Calculated values of density of states near the Fermi level, substitution energy and change in volume per atom for oxygen-doped crystals

Calculations with r2SCAN, carried out in VASP, gave the density of states near the Fermi level, substitution energy and change in volume per atom of 8 oxygen-doped crystals shown in the table.

```
crystal,crystal structure,defect,DOS within 0.4 eV of the Fermi level (states/eV per atom),substitution energy (eV),change in volume (%)
WB2,P6_3/mmc,"O-doped, cell of 48 atoms",0.29,4.21,1.12
MoB2,P6/mmm,"O-doped, cell of 24 atoms",0.44,1.27,2.04
TaWN2,P-6m2,"O-doped, cell of 36 atoms",0.37,-0.30,0.81
TaNb3N4,Cm,"O-doped, cell of 24 atoms",0.12,-1.04,0.13
Hf2CN,R-3m,"O-doped, cell of 28 atoms",0.22,-1.46,0.12
YC2,I4/mmm,"O-doped, cell of 24 atoms",0.25,-2.25,0.04
TiH2,fluorite,"O-doped, cell of 24 atoms",0.44,-3.58,3.33
Hf4BC3,Pm-3m,"O-doped, cell of 32 atoms",0.18,-5.94,-1.02
```

- Crystals with a higher density of states near the Fermi level generally had a larger change in volume per atom, although the trend was not strict.
- The trend was broken by O-doped YC2 and O-doped TaNb3N4: although the density of states near the Fermi level was higher for O-doped YC2 (0.25 states/eV per atom) than for O-doped TaNb3N4 (0.12 states/eV per atom), the change in volume per atom of O-doped YC2 was smaller, at 0.04 % against 0.13 %.
- A mean density of states near the Fermi level of 0.22 states/eV per atom was found for the 3 crystals that contain carbon, against 0.33 states/eV per atom for the others.

Only neutral defects were considered, with energies referenced to exchange of atoms with the pure elements.